## Calcium interstitials: computed defect formation energy and gap between filled and empty levels

For 7 calcium interstitials, defect formation energy and gap between filled and empty levels were calculated with PBEsol in VASP. The table sums up what came out.

| crystal | crystal structure | defect | defect formation energy (eV) | gap between filled and empty levels (eV) |
|---|---|---|---|---|
| Ca6MnN5 | P6_3/mcm | Ca interstitial, cell of 25 atoms | 2.46 | 0.000 |
| CaSbAsO6 | P312 | Ca interstitial, cell of 28 atoms | −0.70 | 1.527 |
| Sr3CaHF7 | Amm2 | Ca interstitial, cell of 25 atoms | 3.50 | 0.451 |
| CaCN2 | R-3m | Ca interstitial, cell of 33 atoms | 1.84 | 0.548 |
| Ca2ZnN2 | I4/mmm | Ca interstitial, cell of 26 atoms | 2.41 | 0.382 |
| CaTeO4 | I4_1/a | Ca interstitial, cell of 25 atoms | −2.68 | 1.710 |
| SrCaSi | Pnma | Ca interstitial, cell of 25 atoms | 2.50 | 0.000 |

Crystals that contain nitrogen (3 of them) average 0.310 eV in gap between filled and empty levels, compared with 0.922 eV for the remainder. In most cases a higher defect formation energy goes along with a smaller gap between filled and empty levels. Compare the Ca interstitial in Sr3CaHF7 with the Ca interstitial in Ca6MnN5: the Ca interstitial in Sr3CaHF7 has the higher defect formation energy, 3.50 eV against 2.46 eV, and still its gap between filled and empty levels is larger, 0.451 eV against 0.000 eV. For the record, the defects carry no charge, and the energies assume atoms are exchanged with the pure elements.